**Computed outward shift of the neighbours, defect formation energy and maximum shift of a host atom of point defects in crystals that contain zirconium**

Using SevenNet-0 within SevenNet 0.13.0, we calculated the outward shift of the neighbours, defect formation energy and maximum shift of a host atom of 11 point defects in crystals that contain zirconium. The results are collected in the table.

| crystal | crystal structure | defect | mean outward shift of neighbours (Å) | defect formation energy (eV) | max. shift of a host atom (Å) |
|---|---|---|---|---|---|
| Zr2Fe | I4/mcm | Fe-on-Zr antisite, cell of 24 atoms | -0.07 | 0.660 | 0.280 |
| Zr6Al2Fe | P-62m | Al vacancy, cell of 26 atoms | -0.06 | 1.865 | 0.400 |
| ZrOs2 | P6_3/mmc | Os vacancy (6-fold site), cell of 35 atoms | -0.04 | 2.023 | 0.046 |
| Sr2ZrHfO6 | Pmna | Hf-on-Zr antisite, cell of 40 atoms | -0.02 | -0.800 | 0.035 |
| Zr2Hf3N5 | R-3m | N vacancy (next to 6 Zr), cell of 29 atoms | -0.01 | 2.968 | 0.038 |
| ZrTiO4 | Pmc2_1 | O vacancy (next to 1 Ti and 2 Zr), cell of 23 atoms | 0.04 | 5.830 | 0.502 |
| CaZrNb2O8 | C2 | O vacancy (site 1 of 4), cell of 23 atoms | 0.04 | 5.411 | 0.387 |
| ZrSi2 | Cmcm | Si vacancy (next to 4 Si and 4 Zr), cell of 53 atoms | 0.04 | 1.601 | 0.104 |
| ZrO2 | P2_1/c | O vacancy (3-fold site), cell of 23 atoms | 0.05 | 6.137 | 0.102 |
| Zr3GeO8 | I-42m | O vacancy (3-fold site), cell of 23 atoms | 0.06 | 6.023 | 0.219 |
| ZrHfTa2O8 | Pm | Ta vacancy (site 1 of 2), cell of 23 atoms | 0.21 | 2.076 | 0.282 |

The outward shift of the neighbours generally follows the defect formation energy, being larger in crystals whose defect formation energy is higher. This tendency is not without exceptions. Although the O vacancy in ZrTiO4 has the higher defect formation energy (5.830 eV against 2.076 eV for the Ta vacancy in ZrHfTa2O8), its outward shift of the neighbours of 0.04 Å is smaller than that of the Ta vacancy in ZrHfTa2O8, 0.21 Å. For the 6 entries that contain oxygen, the mean outward shift of the neighbours amounts to 0.06 Å, as against -0.03 Å for the rest.

Defect energies are reported for neutral defects, with atoms exchanged against the pure elements.